Listed below are 13 oxygen vacancies in crystals that contain oxygen together with their defect formation energy, maximum shift of a host atom and outward shift of the neighbours. All values were obtained from MACE-MPA-0+D3(BJ) calculations performed in MACE.

| crystal | crystal structure | defect | defect formation energy (eV) | max. shift of a host atom (Å) | mean outward shift of neighbours (Å) |
|---|---|---|---|---|---|
| ZrTi2Pb3O9 | Pmm2 | O vacancy (site 2 of 6), cell of 29 atoms | 4.9 | 0.5 | 0.125 |
| Mg4ZnCdO6 | Cm | O vacancy (next to 1 Cd and 3 Mg), cell of 35 atoms | 5.2 | 0.5 | -0.078 |
| SbPO4 | P2_1/m | O vacancy (site 3 of 3), cell of 23 atoms | 4.6 | 0.4 | -0.242 |
| Zn3CdO4 | P3m1 | O vacancy (site 3 of 4), cell of 31 atoms | 4.4 | 0.4 | -0.189 |
| LuScSi2O7 | C2 | O vacancy (site 3 of 4), cell of 32 atoms | 6.0 | 0.4 | -0.365 |
| Zn2CdO3 | P3m1 | O vacancy (next to 4 Zn), cell of 23 atoms | 4.4 | 0.4 | -0.139 |
| NaLiTaNbO6 | R3 | O vacancy (3-fold site), cell of 39 atoms | 5.6 | 0.4 | 0.143 |
| LaYAl2O6 | R32 | O vacancy (5-fold site), cell of 39 atoms | 6.7 | 0.4 | 0.078 |
| Sr3As2O8 | R-3m | O vacancy (3-fold site), cell of 51 atoms | 3.0 | 0.4 | -0.205 |
| Na5ReO6 | C2/m | O vacancy (site 1 of 2), cell of 35 atoms | 3.9 | 0.3 | 0.288 |
| Ba3HfTi2O9 | Pmm2 | O vacancy (site 3 of 6), cell of 29 atoms | 5.4 | 0.3 | 0.285 |
| BaLaAlO4 | I4mm | O vacancy (site 1 of 3), cell of 34 atoms | 6.0 | 0.2 | 0.206 |
| KLaTi2O6 | Amm2 | O vacancy (site 2 of 3), cell of 39 atoms | 4.3 | 0.1 | 0.066 |

These data do not suggest a clear dependence of the defect formation energy on the outward shift of the neighbours. Defect energies are given for neutral defects, with atoms exchanged with the pure elements.